# Crystals that contain silicon compared by mean nearest-neighbour distance, shear modulus and density

Each row of the table belongs to one of 6 crystals that contain silicon and gives mean nearest-neighbour distance, shear modulus and density, calculated with PBE in VASP 6.6.1.

```
crystal             mean nearest-neighbour distance (Å)  shear modulus (GPa)  density (g/cm³)
ZrSi3O8 (P2/m)                                   1.8348               153.44              4.5
SiGe (wurtzite)                                  2.4184                55.78              3.8
PdPtSi2 (Pmc2_1)                                 2.4469                67.67              9.8
Pd5PtSi3 (Amm2)                                  2.4700                53.02             10.3
PdSi (P2_13)                                     2.5794                24.21              7.7
Ir3Si (Cu3Au type)                               2.7087               134.43             17.9
```

A tendency is clear: where the mean nearest-neighbour distance is larger, the density is mostly higher too. SiGe runs against this: its mean nearest-neighbour distance is larger than that of ZrSi3O8 (2.4184 Å against 1.8348 Å), yet its density, 3.8 g/cm³, is lower than the 4.5 g/cm³ of ZrSi3O8. The mean nearest-neighbour distance is largest for Ir3Si (2.7087 Å) and smallest for ZrSi3O8 (1.8348 Å). For SiGe and PdPtSi2, similar values of mean nearest-neighbour distance, 2.4184 Å and 2.4469 Å, come with distinct values of density, 3.8 g/cm³ and 9.8 g/cm³.